For 6 crystals of space group P4mm, we calculated the density and mean nearest-neighbour distance with MACE-MPA-0, using MACE, and gathered the results in the table. The mean atomic mass is not a calculated result. It follows directly from each crystal's formula.

| crystal | density (g/cm³) | mean atomic mass (u) | mean nearest-neighbour distance (Å) |
|---|---|---|---|
| BaTiS3 | 4.09 | 56.3 | 2.535 |
| Ti2Ge2TeO | 6.42 | 64.1 | 2.528 |
| TiFeNiPt | 10.84 | 89.4 | 2.547 |
| GaTlTeSe | 7.46 | 120.2 | 3.117 |
| RbNbO3 | 4.18 | 45.3 | 2.132 |
| Zr2HfTiN4 | 8.36 | 58.1 | 2.195 |

Crystals with a higher mean atomic mass tend to have a larger mean nearest-neighbour distance as well, though not in every case. Ti2Ge2TeO and BaTiS3 go against this trend. Ti2Ge2TeO has the higher mean atomic mass (64.1 u against 56.3 u), yet its mean nearest-neighbour distance is smaller, at 2.528 Å against 2.535 Å. No crystal in the table exceeds the mean nearest-neighbour distance of GaTlTeSe, at 3.117 Å, and none falls below that of RbNbO3, at 2.132 Å.